Below are 7 crystals with the zinc-blende structure with their effective hole mass, minimum direct gap and effective electron mass. All values were calculated in GPAW at the GLLB-SC level. The crystal structures used here come from relaxations done with HSE06.

| crystal | hole mass (mₑ) | minimum direct gap (eV) | electron mass (mₑ) |
|---|---|---|---|
| CdSe | 0.2 | 1.4 | 0.093 |
| InP | 0.2 | 1.4 | 0.077 |
| ZnTe | 0.2 | 1.9 | 0.094 |
| GaN | 0.4 | 3.0 | 0.180 |
| BeTe | 0.3 | 4.9 | 0.360 |
| MgSe | 0.6 | 5.0 | 0.235 |
| BeSe | 0.4 | 6.0 | 0.352 |

There is a general tendency here for a larger minimum direct gap to go with a larger effective electron mass. The trend fails for MgSe and BeTe. Although the minimum direct gap of MgSe is larger (5.0 eV, against 4.9 eV), its effective electron mass is smaller, at 0.235 mₑ against 0.360 mₑ.